## The density of states near the Fermi level and net spin moment per atom of films that contain cobalt

Each row of the table is one of 6 films that contain cobalt. The columns give the density of states near the Fermi level and net spin moment per atom from PBE calculations. VASP was used for all of them.

```
crystal            crystal structure                     film  DOS within 0.2 eV of the Fermi level (states/eV per atom)  net moment per atom (μB)
CoAuSe4(010)                  P2_1/c                   12.0 Å                                                      0.567                     0.089
Al6Co2Cu4Pt3(001)                  –  13 Å, Co at the surface                                                      0.644                     0.119
MnCo2Pd(110)                    P4mm                    7.8 Å                                                      0.906                     1.935
BeCo(110)                  CsCl type                    5.5 Å                                                      1.102                     0.349
Co5Ru(001)                      P2/m                   12.4 Å                                                      1.135                     1.470
MnGaCo2(110)                 Heusler                    4.0 Å                                                      1.213                     1.546
```

Crystals with a higher density of states near the Fermi level mostly have a larger net spin moment per atom as well. This is a tendency, not a strict rule. An exception appears with Co5Ru(001) and MnCo2Pd(110). Of the two, Co5Ru(001) has the higher density of states near the Fermi level: 1.135 states/eV per atom versus 0.906 states/eV per atom. Its net spin moment per atom, however, is smaller: 1.470 μB versus 1.935 μB. The range of the net spin moment per atom runs from 0.089 μB for CoAuSe4(010) to 1.935 μB for MnCo2Pd(110).